**Formation energy and mean nearest-neighbour distance of crystals that contain oxygen, as calculated**

What you see in the table are the formation energy and mean nearest-neighbour distance of 11 crystals that contain oxygen, calculated with SevenNet-0 using SevenNet 0.13.0. The mean atomic mass is not a calculated result. It follows directly from the formula.

| crystal | formation energy (eV/atom) | mean atomic mass (u) | mean nearest-neighbour distance (Å) |
|---|---|---|---|
| Mg2Zn2SiGeO8 (Imm2) | -2.1618 | 29.15 | 1.8372 |
| TiZnO3 (R-3) | -2.4211 | 32.25 | 1.9192 |
| Nb3SbO10 (Cm) | -2.1867 | 40.03 | 1.9238 |
| ZrTi3O8 (I-42m) | -3.0655 | 30.23 | 1.9106 |
| LuGa3O6 (Cm) | -2.3207 | 48.01 | 1.9071 |
| SrCaNb2O6 (P4/mmm) | -2.7342 | 40.95 | 2.1941 |
| LaYAl2O6 (I-42m) | -3.3174 | 37.78 | 2.0141 |
| MgCd5O6 (P31m) | -1.3000 | 56.86 | 2.1290 |
| Si2CO6 (C222) | -2.1379 | 18.24 | 1.4898 |
| Sr2Ca2Sb2O (Imm2) | -1.6034 | 73.56 | 2.7836 |
| KAgO (I4/mmm) | -0.8401 | 54.32 | 2.3004 |

Roughly speaking, the crystals that have the larger mean nearest-neighbour distance are also the ones with the higher mean atomic mass, though there are exceptions. LaYAl2O6 and LuGa3O6 go against the trend. LaYAl2O6 has the larger mean nearest-neighbour distance of the two (2.0141 Å versus 1.9071 Å), but its mean atomic mass of 37.78 u is lower than the 48.01 u we get for LuGa3O6. These results say nothing about whether every crystal here can be made. Some are known only on paper.